## Calculated gap between filled and empty levels and maximum atomic spin moment: nitrogen-doped crystals

The following 8 nitrogen-doped crystals are listed with their gap between filled and empty levels and maximum atomic spin moment, as calculated in VASP 6.6.1 with PBE+D3(BJ). The calculations use structures relaxed earlier with PBEsol.

```
crystal    crystal structure                     defect  gap between filled and empty levels (eV)  max. spin moment of an atom (μB)
AlGaO3                    Cc  N-doped, cell of 40 atoms                                     1.026                               0.5
CsHSO4                P2_1/c  N-doped, cell of 28 atoms                                     0.931                               0.5
RbNaH2O2                  Pm  N-doped, cell of 36 atoms                                     0.926                               0.6
Al4SnO8                 C2/m  N-doped, cell of 39 atoms                                     0.576                               0.4
SiGeO4                  Cmmm  N-doped, cell of 24 atoms                                     0.574                               0.5
ZnSe2O5                 Pbcn  N-doped, cell of 32 atoms                                     0.092                               0.3
InCuO2                  R-3m  N-doped, cell of 28 atoms                                     0.000                               0.2
SiBi12O20                I23  N-doped, cell of 33 atoms                                     0.000                               0.4
```

In most cases, the larger the gap between filled and empty levels, the larger the maximum atomic spin moment. N-doped AlGaO3 and N-doped RbNaH2O2 depart from this. The gap between filled and empty levels of N-doped AlGaO3 is larger (1.026 eV against 0.926 eV), but its maximum atomic spin moment is smaller (0.5 μB against 0.6 μB).